# Overview of point defects in crystals that contain selenium with calculated outward shift of the neighbours and defect formation energy

This table gives calculated values, not measured ones: the outward shift of the neighbours and defect formation energy of 7 point defects in crystals that contain selenium, obtained with PET-OMat-S in UPET.

```
crystal     crystal structure                                                defect  mean outward shift of neighbours (Å)  defect formation energy (eV)
Ga2SeS                      –             S-on-Se antisite, sheet, cell of 32 atoms                                -0.033                         -0.13
Cr4InAgSe8              F-43m                   Ag-on-Cr antisite, cell of 28 atoms                                 0.144                          1.80
Cd6Te2SeS3               P3m1             S vacancy (site 1 of 3), cell of 35 atoms                                 0.050                          2.46
Zn4TeSe3                P-43m                          Se vacancy, cell of 31 atoms                                 0.005                          3.10
Zn4SeS3                  Amm2                          Se vacancy, cell of 47 atoms                                -0.226                          3.17
MgZnSe2                   R3m  Se vacancy (next to 3 Mg and 1 Zn), cell of 27 atoms                                -0.315                          3.63
Zn5CdSe2S4               P3m1      Cd-on-S antisite (site 4 of 4), cell of 36 atoms                                 0.278                          4.06
```

The Cd-on-S antisite in Zn5CdSe2S4 has the largest outward shift of the neighbours in the table, at 0.278 Å, and the Se vacancy in MgZnSe2 the smallest, at -0.315 Å. Across these crystals, knowing the outward shift of the neighbours tells little about the defect formation energy.